### Maximum atomic spin moment and distance to the site's neighbours in a set of point defects in crystals that contain palladium

Here are maximum atomic spin moment and distance to the site's neighbours for 7 point defects in crystals that contain palladium. Every value was calculated with PBE, using GPAW.

\begin{tabular}{lrrrr}
\hline
crystal & crystal structure & defect & max. spin moment of an atom (μB) & mean distance to neighbours (Å) \\
\hline
PdPt & P4/mmm & 25\% Fe, −0.75\% biaxial strain in the (001) plane & 3.3 & 2.78 \\
Fe2Pd3Pt3 & P4mm & 25\% Cu & 3.2 & 2.76 \\
Co2Pd & I4/mmm & 20\% Ni & 1.8 & 2.60 \\
Rb2PdC2 & P-3m1 & P-doped, −0.75\% biaxial strain in the (0001) plane, cell of 30 atoms & 0.1 & 1.62 \\
CaPdBr6 & R-3 & Ag-doped, cell of 32 atoms & 0.2 & 2.64 \\
NiPd & P-3m1 & 16.7\% Cu & 0.8 & 2.63 \\
Ni3Pd & Cu3Au type & 16.7\% Au & 0.8 & 2.65 \\
\hline
\end{tabular}

Crystals with a larger maximum atomic spin moment mostly have a larger distance to the site's neighbours as well, though not in every case. Not every crystal follows the trend. For Co2Pd with 20% Ni the maximum atomic spin moment is 1.8 μB, larger than the 0.2 μB of Ag-doped CaPdBr6, and still its distance to the site's neighbours (2.60 Å) is smaller than that of Ag-doped CaPdBr6 (2.64 Å). PdPt with 25% Fe has the largest distance to the site's neighbours here (2.78 Å), and P-doped Rb2PdC2 the smallest (1.62 Å).